Volume per atom and static permittivity for a set of crystals that contain rubidium

The following table gives calculated values of volume per atom and static permittivity for 6 crystals that contain rubidium. All values were obtained with PBE+D3(BJ) in VASP 6.6.1.

| crystal | structure | volume per atom (Å³) | static relative permittivity |
|---|---|---|---|
| RbCl | rock salt | 35.7 | 5.09 |
| RbBr | CsCl type | 34.7 | 7.35 |
| RbKCl2 | P4/mmm | 33.4 | 5.32 |
| Rb2CaH2Cl2 | P4/mmm | 27.8 | 6.32 |
| RbCdF3 | cubic perovskite | 17.9 | 14.19 |
| RbZnF3 | cubic perovskite | 14.4 | 8.28 |

The static permittivity ranges from 5.09 for RbCl to 14.19 for RbCdF3. The volume per atom and the static permittivity move in opposite directions in most cases, though not in every pair of crystals. RbBr departs from this tendency. Its volume per atom is larger than that of RbKCl2 (34.7 Å³ against 33.4 Å³), yet its static permittivity is higher (7.35 against 5.32). A mean static permittivity of 5.58 is found for the 3 crystals that contain chlorine, as against 9.94 for the rest of the table.